Using VASP 6.6.1 with PBEsol, we calculated the ionisation energy, mean nearest-neighbour distance, band gap and electron affinity of 16 films that contain sulfur. The results are tabulated here.

| crystal | crystal structure | film | ionisation energy (eV) | mean nearest-neighbour distance (Å) | band gap (eV) | electron affinity (eV) |
|---|---|---|---|---|---|---|
| PbSO3(010) | P2_1/m | 5.3 Å | 6.2 | 1.7054 | 3.3 | 2.949 |
| OsS2(001) | Pa-3 | 8.4 Å | 4.9 | 2.2395 | 0.5 | 4.378 |
| Li2ScBiS4(010) | C2/m | 3.8 Å | 5.7 | 2.4011 | 2.8 | 2.917 |
| Hg2SeS(010) | Cm | 4.3 Å | 5.5 | 2.4781 | 1.5 | 4.075 |
| Mg4TeSeS2(11-20) | P3m1 | 10.5 Å | 5.6 | 2.4646 | 2.3 | 3.334 |
| Na3PS4(001) | I-43m | 17.3 Å | 5.7 | 2.3432 | 2.3 | 3.385 |
| ZnCdSeS(010) | Pmc2_1 | 7.0 Å | 5.8 | 2.3927 | 1.8 | 4.013 |
| Zn5SeS4(11-20) | R3m | 5.7 Å | 6.0 | 2.2784 | 2.5 | 3.508 |
| InAgS2(110) | I-42d | 6.2 Å | 5.8 | 2.4260 | 1.5 | 4.330 |
| Ge4SnTe4S(11-20) | R3m | 6.3 Å | 4.7 | 2.6297 | 0.4 | 4.307 |
| PbSnS2(110) | P4/mmm | 11.8 Å | 4.2 | 2.6333 | 1.0 | 3.288 |
| ZnS(11-20) | wurtzite | 3.8 Å | 6.3 | 2.2378 | 3.2 | 3.134 |
| Zn5Si5Te2C5S3(11-20) | – | 8 Å, Te at the surface | 4.5 | 1.9982 | 0.6 | 3.912 |
| Cd5Se2S3(100) | I-4m2 | 8.4 Å | 5.8 | 2.5118 | 1.5 | 4.346 |
| GaCuS2(110) | I-42d | 7.5 Å | 5.4 | 2.2237 | 1.5 | 3.886 |
| LaCuSO(100) | P4/nmm | 7.9 Å | 4.0 | 2.2531 | 1.6 | 2.388 |

Across the set, electron affinity spans 2.388 eV (LaCuSO(100)) to 4.378 eV (OsS2(001)). A larger electron affinity mostly goes with a smaller band gap, though not in every case. An exception is ZnCdSeS(010), whose electron affinity of 4.013 eV exceeds that of PbSnS2(110) (3.288 eV), yet whose band gap (1.8 eV) is larger than that of PbSnS2(110) (1.0 eV).